**Results for crystals that contain aluminium, elastic constant C33 and elastic constant C13**

For 19 crystals that contain aluminium, I calculated elastic constant C33 and elastic constant C13 with PET-OMat-S in UPET 0.3.1, and the table collects them.

| crystal | C33 (GPa) | C13 (GPa) |
|---|---|---|
| LiAlTe2 (R3m) | 37.96 | 13 |
| Na2Al2SiGe (P4mm) | 64.90 | 18 |
| YbAl2Sb2 (P-3m1) | 72.12 | 33 |
| Gd2AlCo2As (P4mm) | 76.50 | 46 |
| Al7Pb (P4/mmm) | 78.76 | 45 |
| Al7Ag (P-6m2) | 109.07 | 57 |
| Al2Ga3As4P (R3m) | 134.63 | 31 |
| Al4NiAg3 (R3) | 150.56 | 79 |
| Al2Ga3P4N (R3m) | 185.21 | 41 |
| Al3CuPd3Pt (P4mm) | 191.96 | 145 |
| Nb3Al5 (P4/mmm) | 201.64 | 92 |
| Ta2Al3 (P4/m) | 202.09 | 100 |
| TaAl5Si2C4 (P-3m1) | 234.65 | 51 |
| MnAlRu6 (P4/mmm) | 311.56 | 187 |
| Hf4AlN3 (P6_3/mmc) | 312.13 | 119 |
| HfTiAl3C4 (P-6m2) | 325.01 | 87 |
| HfTi3AlN3 (P-6m2) | 348.10 | 106 |
| TiAlN2 (P4/mmm) | 357.45 | 124 |
| ScAlGa2N4 (R3m) | 463.29 | 84 |

For LiAlTe2 the elastic constant C33 is 37.96 GPa, the lowest in the set, whereas ScAlGa2N4 reaches 463.29 GPa, the highest. There is a tendency for elastic constant C13 and elastic constant C33 to rise together: where the elastic constant C13 is higher, the elastic constant C33 is usually higher too. Not every crystal follows the trend. For Al3CuPd3Pt the elastic constant C13 is 145 GPa, higher than the 84 GPa of ScAlGa2N4, and still its elastic constant C33 (191.96 GPa) is lower than that of ScAlGa2N4 (463.29 GPa). Splitting the table, the 5 crystals that contain nitrogen average 333.24 GPa in elastic constant C33, and the others 156.53 GPa.